Films that contain germanium and their computed ionisation energy, electron affinity and band gap

The table below covers 8 films that contain germanium. For each one it gives the ionisation energy, electron affinity and band gap as I computed them with PBEsol in Quantum ESPRESSO.

```
crystal          crystal structure              film  ionisation energy (eV)  electron affinity (eV)  band gap (eV)
Ag2GeS3(100)                Cmc2_1             5.8 Å                   5.700                    4.21          1.489
Si3Ge(100)                    Fmm2   5.8 Å, H-capped                   5.076                    3.50          1.581
Si4GeSn(010)                    Cm   4.0 Å, H-capped                   4.997                    3.05          1.950
Ge5Te2Se2S(010)                 Cm             4.0 Å                   4.922                    4.05          0.875
GeC(10-10)                wurtzite   8.4 Å, H-capped                   4.439                    1.81          2.627
SiGe4(100)                    C2/m  17.2 Å, H-capped                   4.422                    3.79          0.630
SiGe(10-10)               wurtzite  16.9 Å, H-capped                   4.243                    3.71          0.533
SiGe3(010)                    Imm2  13.1 Å, H-capped                   4.239                    3.88          0.361
```

I get the largest band gap for GeC(10-10), 2.627 eV, and the smallest band gap for SiGe3(010), 0.361 eV. Crystals with a larger band gap mostly have a higher ionisation energy as well, though not in every case. I'd point to GeC(10-10) and Ag2GeS3(100) as one exception. The band gap is 2.627 eV for GeC(10-10) and 1.489 eV for Ag2GeS3(100), while the ionisation energy is 4.439 eV for GeC(10-10) and 5.700 eV for Ag2GeS3(100), so the ionisation energy of GeC(10-10) is lower despite its larger band gap.